**Band gaps in crystals that contain calcium**

Listed below are 8 crystals that contain calcium with their band gaps, as computed with PBEsol in CP2K. Before these calculations, the structures had been relaxed with r2SCAN. The mean atomic mass is not a result of the calculations. It follows from the chemical formula.

\begin{tabular}{lrrr}
\hline
crystal & structure & band gap (eV) & mean atomic mass (u) \\
\hline
Ca3Cu8 & Im-3m & 0.000 & 57.1 \\
Ca4RhIrO8 & C2/m & 0.000 & 41.7 \\
SrCaNb2O6 & I-42m & 0.000 & 41.0 \\
Ca2NbSnO6 & I4/m & 0.000 & 38.8 \\
Ca2SF2 & P-3m1 & 3.479 & 30.0 \\
CaF2 & P6\_3/mmc & 5.961 & 26.0 \\
Ca2SiO4 & P6\_3mc & 3.154 & 24.6 \\
CaMgHN & I-4m2 & 1.380 & 19.8 \\
\hline
\end{tabular}

The table shows a tendency for the band gap and the mean atomic mass to vary in opposite directions. Ca2SF2 and CaMgHN are one exception. Ca2SF2 has the larger band gap of the two, 3.479 eV compared with 1.380 eV, while its mean atomic mass, 30.0 u, is higher than that of CaMgHN, 19.8 u. The mean band gap is 0.788 eV for the 4 crystals that contain oxygen and 2.705 eV for the rest. PBEsol generally underestimates band gaps relative to experiment.